This table holds the band gaps for 17 crystals of three elements. None of it is measured: the numbers were computed with TASK, using GPAW 26.7.0. The crystal structures were relaxed beforehand with PBE, not with the method used for these values. The mean atomic mass is not a calculated result. It follows directly from the formula.

\begin{tabular}{lrrr}
\hline
crystal & structure & band gap (eV) & mean atomic mass (u) \\
\hline
GaInTe2 & I222 & 0.497 & 109.9 \\
ZrCoAs & half-Heusler & 1.506 & 75.0 \\
AlTlO2 & Fd-3m & 3.375 & 65.8 \\
Hf3SnO8 & C2/m & 4.138 & 65.2 \\
Si5Ge5Sn2 & P3m1 & 0.177 & 61.7 \\
GaAl3As4 & Pm & 2.113 & 56.3 \\
Zr3Sn3N8 & R3 & 1.994 & 53.0 \\
SrSnO3 & P4/mbm & 2.753 & 50.9 \\
MgCdS2 & R-3m & 2.860 & 50.2 \\
ZnSnO3 & R3c & 2.430 & 46.4 \\
CsMgF3 & cubic perovskite & 10.457 & 42.8 \\
Li2BrCl & R-3m & 8.053 & 32.3 \\
NbAlO4 & P-4m2 & 2.827 & 30.6 \\
ZnAl2O4 & spinel & 5.676 & 26.2 \\
MgSiN2 & Pna2\_1 & 5.765 & 20.1 \\
Si3CO8 & C2/m & 4.308 & 18.7 \\
AlBN2 & P3m1 & 5.584 & 16.5 \\
\hline
\end{tabular}

The band gap and the mean atomic mass mostly move in opposite directions here, with a few crystals out of step. An exception to watch for is Hf3SnO8. Its band gap of 4.138 eV is above the 2.430 eV of ZnSnO3, and still its mean atomic mass (65.2 u) is higher than that of ZnSnO3 (46.4 u). Of all the entries, CsMgF3 has the largest band gap, at 10.457 eV, and Si5Ge5Sn2 has the smallest, at 0.177 eV.